The table lists the effective electron mass, band gap, mean nearest-neighbour distance and formation energy of 7 crystals of space group I4mm that contain chlorine, which we calculate with PBE in the unnamed code.

| crystal | electron mass (mₑ) | band gap (eV) | mean nearest-neighbour distance (Å) | formation energy (eV/atom) |
|---|---|---|---|---|
| Na4MgTe2BrCl | 0.3 | 0.6 | 2.8186 | -1.1485 |
| Cs2HgPdICl5 | 0.8 | 1.4 | 2.6965 | -1.1711 |
| Rb2SnBr5Cl | 0.4 | 1.4 | 2.8794 | -1.3428 |
| Li3AgBrCl3 | 0.4 | 2.4 | 2.5171 | -1.4313 |
| Rb2SnBrCl5 | 0.5 | 2.2 | 2.7718 | -1.4920 |
| BaCa3Cl4F4 | 0.7 | 5.6 | 2.6116 | -3.1723 |
| Ba3CaCl4F4 | 0.6 | 5.4 | 2.7080 | -3.2504 |

A larger band gap tends to go with a lower formation energy in this set. One exception involves Li3AgBrCl3 and Rb2SnBrCl5. The band gap of Li3AgBrCl3 is larger (2.4 eV against 2.2 eV), but its formation energy is higher (-1.4313 eV/atom against -1.4920 eV/atom). Splitting the table, we find a mean band gap of 1.6 eV for the 4 crystals that contain bromine and of 4.1 eV for all others. Whether all of these crystals can be made lies beyond what such calculations show, and some are known only on paper.